We calculated the density and Poisson's ratio of 10 crystals that contain bismuth with PET-MAD-S 1.6+D3(BJ). The calculations used UPET. The table gives the results. The mean atomic mass is not a calculated result. It follows from the formula.

```
crystal        structure  density (g/cm³)  Poisson's ratio  mean atomic mass (u)
Bi4Te3Se3           R-3m              7.6            0.273                145.56
Bi3SbTe3Se3           Cm              7.2            0.266                136.84
Bi4TeSe5             R3m              7.6            0.269                135.84
Bi2TeSeS            C2/m              7.4            0.255                131.32
Bi2Sb2Te2SeS3         Pm              6.4            0.280                109.18
AlGa3Bi2As2           Cm              6.2            0.247                100.49
Bi2S2BrCl         Pmn2_1              6.2            0.282                 99.57
AgBiCl4             C2/m              4.7            0.301                 76.44
NaBiF4              R-3m              5.8            0.294                 51.33
V2AlBiO8             P-1              5.8            0.290                 38.82
```

The highest Poisson's ratio in the table belongs to AgBiCl4 (0.301). The lowest Poisson's ratio belongs to AlGa3Bi2As2 (0.247). In most cases, a higher density goes with a lower Poisson's ratio. Compare Bi4Te3Se3 with AlGa3Bi2As2. The density of Bi4Te3Se3 is higher, at 7.6 g/cm³ against 6.2 g/cm³. But its Poisson's ratio is higher, at 0.273 against 0.247.